A computational survey of band gap and effective electron mass in crystals of four elements

Using VASP 6.6.1 at the PBE level, we have calculated the band gap and effective electron mass of 12 crystals of four elements. The results are collected in the table below. The calculations employ structures relaxed in advance with PBEsol. The mean atomic mass listed in the table is obtained from the composition alone and not from the calculations.

| crystal | structure | mean atomic mass (u) | band gap (eV) | electron mass (mₑ) |
|---|---|---|---|---|
| ZrSi2GeO8 | C2 | 29.00 | 4.5 | 0.687 |
| MgZnGe2O6 | Cm | 33.09 | 0.4 | 0.226 |
| HfSi2SnO8 | Pmmm | 40.11 | 2.0 | 0.452 |
| SrCaSn2O6 | P4/mmm | 46.11 | 1.6 | 0.214 |
| HfSiSn2O8 | Pmmm | 47.67 | 1.7 | 0.287 |
| Sr2NbSbO6 | Amm2 | 48.59 | 2.6 | 1.750 |
| Ba2TiSnO6 | Amm2 | 53.72 | 2.3 | 0.426 |
| La2LuScO6 | Pm | 59.37 | 3.6 | 0.669 |
| LiLa4AuO8 | Cmmm | 63.40 | 1.8 | 1.272 |
| GaInSeS | Pm | 73.89 | 0.8 | 0.309 |
| PbSbS2Br | C2/m | 94.60 | 1.2 | 0.319 |
| CsRbGe2I6 | P4/mmm | 112.50 | 0.4 | 0.074 |

In broad terms, the band gap tends to be larger where the effective electron mass is larger. One exception is Sr2NbSbO6 relative to ZrSi2GeO8. The effective electron mass is 1.750 mₑ for Sr2NbSbO6 and 0.687 mₑ for ZrSi2GeO8, but the band gap of Sr2NbSbO6, 2.6 eV, is smaller than the 4.5 eV of ZrSi2GeO8.